**Volume per atom, effective electron mass and band gap computed for crystals that contain scandium**

For 11 crystals that contain scandium, the volume per atom, effective electron mass and band gap were calculated with PBE in Quantum ESPRESSO and collected in the table below.

```
crystal     structure  volume per atom (Å³)  electron mass (mₑ)  band gap (eV)
Sc2GaN3          Immm                10.976               0.392           0.90
Sc3GaN4          R-3m                11.039               0.352           0.56
ScTi2AuO6       I-42m                11.123               0.517           0.65
YScAlN3          P3m1                11.537               0.291           0.38
Sc3AlIn2N6       C2/m                11.542               0.582           1.62
ScGaInN3         I4mm                11.558               0.117           0.74
ScInN2          P-3m1                12.211               0.384           0.72
LaY2ScO6         P3m1                13.840               1.451           3.51
ScBiO3            R3m                15.069               0.523           2.86
LaScO3         P2_1/m                16.191               0.737           3.91
ScCuS2           P3m1                18.339               0.771           0.88
```

The crystals with the larger band gap generally also had the larger effective electron mass. Compared with ScCuS2, ScBiO3 had a larger band gap, 2.86 eV against 0.88 eV, but a smaller effective electron mass, 0.523 mₑ against 0.771 mₑ, contrary to the tendency. These calculations gave no evidence on whether all the crystals can be made, and some are known only on paper.